# Results for crystals of space group C2: effective hole mass and band gap

The table lists the effective hole mass and band gap of 7 crystals of space group C2, calculated with LDA in Quantum ESPRESSO.

| crystal | hole mass (mₑ) | band gap (eV) |
|---|---|---|
| Si2CO6 | 2.74 | 6.288 |
| Si3GeO8 | 2.35 | 4.835 |
| Ca2MgCdSi4O12 | 2.43 | 4.257 |
| Hf3Ge3N8 | 0.86 | 1.646 |
| Mg2Ge2SbAs2P | 0.15 | 0.673 |
| Si11Ge | 0.21 | 0.438 |
| Si11Sn | 0.21 | 0.378 |

The largest effective hole mass belongs to Si2CO6 (2.74 mₑ), the smallest to Mg2Ge2SbAs2P (0.15 mₑ). Crystals with a larger effective hole mass tend to have a larger band gap as well. Si11Sn departs from this trend: its effective hole mass of 0.21 mₑ exceeds the 0.15 mₑ of Mg2Ge2SbAs2P, yet its band gap of 0.378 eV is smaller than the 0.673 eV of Mg2Ge2SbAs2P. A mean effective hole mass of 2.51 mₑ is found for the 3 crystals that contain oxygen, against 0.36 mₑ for all others.